## Calculated band gap and ionisation energy of sheets that contain oxygen

The following table gives the band gap and ionisation energy of 8 sheets that contain oxygen, as calculated with PBE in CP2K 2026.2. The calculations used structures that had previously been relaxed with PBE+D3(BJ).

<table>
<tr><th>crystal</th><th>form</th><th>band gap (eV)</th><th>ionisation energy (eV)</th></tr>
<tr><td>Nb2O5</td><td>single layer</td><td>2.8</td><td>9.308</td></tr>
<tr><td>TaVO5</td><td>2 layers</td><td>1.8</td><td>8.651</td></tr>
<tr><td>Ta2Mo2O11</td><td>2 layers</td><td>2.7</td><td>8.624</td></tr>
<tr><td>CdMoTeO6</td><td>single layer</td><td>3.3</td><td>8.337</td></tr>
<tr><td>PtO2</td><td>turned 180°, O over O</td><td>1.5</td><td>6.887</td></tr>
<tr><td>WO2</td><td>single layer</td><td>1.4</td><td>6.736</td></tr>
<tr><td>WMoO4</td><td>single layer</td><td>1.2</td><td>6.569</td></tr>
<tr><td>NbIBrO</td><td>2 layers</td><td>0.8</td><td>5.554</td></tr>
</table>

The band gap ranged from 0.8 eV for NbIBrO to 3.3 eV for CdMoTeO6. In most cases, a higher ionisation energy was accompanied by a larger band gap. This did not hold for TaVO5 and CdMoTeO6. The ionisation energy of TaVO5, 8.651 eV, exceeded that of CdMoTeO6, 8.337 eV, but the band gap of TaVO5 was smaller, at 1.8 eV against 3.3 eV.